### Crystals of space group Pm-3n: volume per atom and density

Here are 17 crystals of space group Pm-3n. The columns show volume per atom and density. These are calculated values. The method is BLYP, and the program is VASP 6.6.1.

| crystal | volume per atom (Å³) | density (g/cm³) |
|---|---|---|
| Ca | 43.1 | 1.5 |
| Ti | 17.9 | 4.4 |
| As | 21.8 | 5.7 |
| Fe | 10.9 | 8.5 |
| Li | 19.9 | 0.6 |
| Cs | 126.5 | 1.7 |
| Nb | 19.3 | 8.0 |
| V | 14.1 | 6.0 |
| Mn | 11.2 | 8.1 |
| Sb | 31.1 | 6.5 |
| Se | 23.5 | 5.6 |
| Rh | 15.4 | 11.1 |
| Ru | 14.9 | 11.2 |
| Cu | 13.1 | 8.0 |
| In | 31.9 | 6.0 |
| Ni | 11.7 | 8.3 |
| Mo | 16.7 | 9.5 |

Compare the volume per atom with the density. Crystals with a larger volume per atom mostly have a lower density. This is a tendency, not a rule. Not every pair fits. Sb has the larger volume per atom, 31.1 Å³ compared with 17.9 Å³ for Ti. Its density, 6.5 g/cm³, is higher than the 4.4 g/cm³ of Ti. Sb has the larger volume per atom. Yet it is the denser of the two. The reason is atomic mass. Its atoms weigh 121.8 u on average, against 47.9 u for Ti. Density is mean atomic mass over volume per atom. The heavier atoms more than make up for the extra volume. The top value of the volume per atom belongs to Cs: 126.5 Å³. The bottom value belongs to Fe: 10.9 Å³.